### Density of states near the Fermi level, Fermi velocity and volume per atom calculated for crystals of space group I4/mmm

The following table reports calculated density of states near the Fermi level, Fermi velocity and volume per atom for 9 crystals of space group I4/mmm, obtained with PBEsol in VASP 6.6.1.

| crystal | DOS within 0.2 eV of the Fermi level (states/eV per atom) | mean Fermi velocity (×10⁵ m/s) | volume per atom (Å³) |
|---|---|---|---|
| La | 1.9 | 4.101 | 33.87 |
| NaPd3 | 1.2 | 2.151 | 15.34 |
| FeCo2Pd | 1.0 | 3.211 | 11.79 |
| HgPd3 | 0.9 | 3.165 | 15.73 |
| IrRe3 | 0.7 | 5.745 | 14.39 |
| CsN2 | 0.6 | 3.823 | 24.82 |
| HfPd2 | 0.6 | 4.294 | 16.41 |
| Ti2Pd | 0.6 | 4.240 | 15.51 |
| GaCu2 | 0.3 | 10.690 | 12.46 |

The volume per atom ranges from 11.79 Å³ for FeCo2Pd to 33.87 Å³ for La. Across the crystals listed, the volume per atom gives no reliable indication of the density of states near the Fermi level. Averaged over the 5 crystals that contain palladium, the volume per atom is 14.96 Å³, against 21.38 Å³ for the others.